Calculated electron affinity, band gap and ionisation energy of films that contain nitrogen

This table shows the electron affinity, band gap and ionisation energy of 15 films that contain nitrogen. None of the values is measured: all were calculated in VASP 6.6.1 with PBE. Before these calculations, the structures had been relaxed with another method, PBEsol.

| crystal | crystal structure | film | electron affinity (eV) | band gap (eV) | ionisation energy (eV) |
|---|---|---|---|---|---|
| SiGeN2O(001) | P2_1 | 19.2 Å | 3.659 | 2.820 | 6.5 |
| Al2B3AsN6(11-20) | – | 8 Å, As at the surface | 3.233 | 2.621 | 5.9 |
| AlGaB2N4(11-20) | P3m1 | 7.2 Å | 2.898 | 2.173 | 5.1 |
| GaAlN2(11-20) | – | 8 Å, Ga at the surface | 3.531 | 2.159 | 5.7 |
| Si3N4(0001) | P6_3/m | 7.3 Å | 3.846 | 1.919 | 5.8 |
| ScAl2B3N6(11-20) | – | 8 Å, Sc at the surface | 1.352 | 1.804 | 3.2 |
| GaN(110) | zinc blende | 8.0 Å | 4.189 | 1.546 | 5.7 |
| ScAlGaN3(110) | I4mm | 4.3 Å | 2.801 | 1.270 | 4.1 |
| BaHfN2(11-20) | R3m | 3.6 Å | 2.131 | 1.015 | 3.1 |
| Sc2AlN3(001) | Immm | 18.3 Å | 2.680 | 0.644 | 3.3 |
| Al2Ga3P4N(11-20) | R3m | 5.6 Å | 4.824 | 0.567 | 5.4 |
| Y3AlN4(11-20) | R-3m | 8.3 Å | 2.376 | 0.545 | 2.9 |
| SiGeSnN4(010) | P2_1/m | 7.8 Å | 5.386 | 0.296 | 5.7 |
| Sn3N4(0001) | P6_3/m | 6.9 Å | 4.974 | 0.220 | 5.2 |
| LiMgN(001) | Pnma | 7.5 Å | 2.636 | 0.149 | 2.8 |

If we compare the ionisation energy with the electron affinity, we see a general tendency for a higher ionisation energy to come with a larger electron affinity. Al2B3AsN6(11-20) and Sn3N4(0001) are one example that goes against this tendency. Al2B3AsN6(11-20) has the higher ionisation energy (5.9 eV against 5.2 eV), but its electron affinity is smaller: 3.233 eV against 4.974 eV. The same kind of exception appears for SiGeN2O(001) and SiGeSnN4(010). Although the ionisation energy of SiGeN2O(001) (6.5 eV) is higher than that of SiGeSnN4(010) (5.7 eV), the electron affinity of SiGeN2O(001) (3.659 eV) is smaller than that of SiGeSnN4(010) (5.386 eV). A similar ionisation energy does not mean a similar electron affinity. AlGaB2N4(11-20) (5.1 eV) and Sn3N4(0001) (5.2 eV) show this, with electron affinities of 2.898 eV and 4.974 eV.